Here are 6 crystals that contain gallium. Their band gaps were calculated with PW91 in VASP. The structures were relaxed with PBEsol beforehand. The mean atomic mass column is taken from the formula, not calculated.

| crystal | structure | mean atomic mass (u) | band gap (eV) |
|---|---|---|---|
| Al3Ga2InAs2P4 | P1 | 50.7 | 1.400 |
| Ga5Sb2As2P | R3m | 77.3 | 0.000 |
| GaF3 | R-3c | 31.7 | 4.823 |
| GaInCu2Se4 | I-4 | 78.4 | 0.000 |
| AlGaIn4N6 | P3m1 | 53.3 | 0.294 |
| GaAlN2 | P-4m2 | 31.2 | 2.863 |

The band gap averages 0.565 eV over the 3 crystals that contain indium and 2.562 eV over the rest. A larger band gap usually goes with a lower mean atomic mass. GaF3 and GaAlN2 go against this: GaF3 has the larger band gap (4.823 eV vs 2.863 eV), yet its mean atomic mass is higher (31.7 u vs 31.2 u).

Measured band gaps are usually larger than those calculated with PW91.